CP2K 2026.2 was used with PBE to calculate the lattice parameter a and maximum atomic spin moment of 6 crystals of space group F-43m that contain oxygen. The table gives the results. The column of mean atomic mass is not output of the calculations. It is taken from the formula.

\begin{tabular}{lrrr}
\hline
crystal & mean atomic mass (u) & a (Å) & max. spin moment of an atom (μB) \\
\hline
BaSrFeBiO6 & 59 & 8.357 & 2.71 \\
BaFePbBiO6 & 71 & 8.372 & 2.65 \\
BaSrNiWO6 & 56 & 8.061 & 1.66 \\
CaZrRuPbO6 & 54 & 8.104 & 1.49 \\
BaSrHfRuO6 & 60 & 8.170 & 1.45 \\
BaSrTiRuO6 & 47 & 8.010 & 1.40 \\
\hline
\end{tabular}

The lattice parameter a is largest for BaFePbBiO6 and smallest for BaSrTiRuO6. The values are 8.372 Å and 8.010 Å. The mean atomic mass tends to follow the lattice parameter a. It is mostly higher where the lattice parameter a is larger.

Check BaSrFeBiO6 and BaSrHfRuO6 for yourself. BaSrFeBiO6 has the larger lattice parameter a (8.357 Å, against 8.170 Å for BaSrHfRuO6), yet its mean atomic mass (59 u) is lower than that of BaSrHfRuO6 (60 u). 3 crystals in the table contain ruthenium. Their mean lattice parameter a is 8.095 Å. The others average 8.263 Å.

Calculations of this kind do not show whether all these crystals can be made. Some exist only on paper.